## Table: minimum direct gap, mean nearest-neighbour distance and density for crystals of two elements

For 11 crystals of two elements, the minimum direct gap, mean nearest-neighbour distance and density were calculated with LDA in CP2K 2026.2 and are given in the table. The mean atomic mass comes straight from the formula. It is not an output of the calculations.

| crystal | minimum direct gap (eV) | mean nearest-neighbour distance (Å) | mean atomic mass (u) | density (g/cm³) |
|---|---|---|---|---|
| MgTe (P6_422) | 1.55 | 2.809 | 76 | 4.299 |
| GaAs (zinc blende) | 0.43 | 2.434 | 72 | 5.409 |
| InF (rock salt) | 0.51 | 2.670 | 67 | 5.834 |
| Na2Te (P6_3/mmc) | 0.88 | 3.119 | 58 | 3.667 |
| Y2O3 (P2_1/m) | 2.62 | 2.221 | 45 | 5.756 |
| Si7Ge (Pm) | 0.35 | 2.332 | 34 | 2.822 |
| Si9C (I-4) | 1.06 | 2.113 | 26 | 2.566 |
| CaO2 (I4/mmm) | 2.75 | 1.789 | 24 | 3.492 |
| Al4C3 (R-3m) | 2.11 | 1.941 | 21 | 3.090 |
| Al2O3 (R-3) | 6.17 | 1.834 | 20 | 3.886 |
| SiC (wurtzite) | 3.99 | 1.867 | 20 | 3.301 |

For Na2Te the mean nearest-neighbour distance is 3.119 Å. No crystal in the table goes above that. For CaO2 it is 1.789 Å, and none goes below. Now compare mean nearest-neighbour distance and mean atomic mass. Crystals with a larger mean nearest-neighbour distance mostly have a higher mean atomic mass as well. This is a tendency, not a strict rule. Not every pair follows the trend. For Na2Te the mean nearest-neighbour distance is 3.119 Å and the mean atomic mass is 58 u. For GaAs they are 2.434 Å and 72 u. So Na2Te has the larger mean nearest-neighbour distance, but its mean atomic mass is lower. SiC and CaO2 likewise go against the tendency. With 1.867 Å, SiC has a larger mean nearest-neighbour distance than CaO2, which has 1.789 Å. But the mean atomic mass of SiC is lower: 20 u, compared with 24 u for CaO2.